# Table of lattice parameter a and density for crystals with the cubic Laves structure that contain zinc

Lattice parameter a and density of 9 crystals with the cubic Laves structure that contain zinc, from PET-OMat-S calculations in UPET 0.3.1.

\begin{tabular}{lrr}
\hline
crystal & a (Å) & density (g/cm³) \\
\hline
HfZn2 & 7.3469 & 10.36 \\
TiZn2 & 7.1415 & 6.52 \\
TaZn2 & 7.1097 & 11.52 \\
GdZn2 & 7.7807 & 8.12 \\
ZrZn2 & 7.4104 & 7.25 \\
YZn2 & 7.7390 & 6.30 \\
LaZn2 & 8.0000 & 7.00 \\
MgZn2 & 7.3766 & 5.13 \\
Zn2Pb & 7.9857 & 8.82 \\
\hline
\end{tabular}

Of all entries, LaZn2 has the largest lattice parameter a and TaZn2 the smallest lattice parameter a, with 8.0000 Å and 7.1097 Å. Lattice parameter a shows no clear dependence on density among these crystals.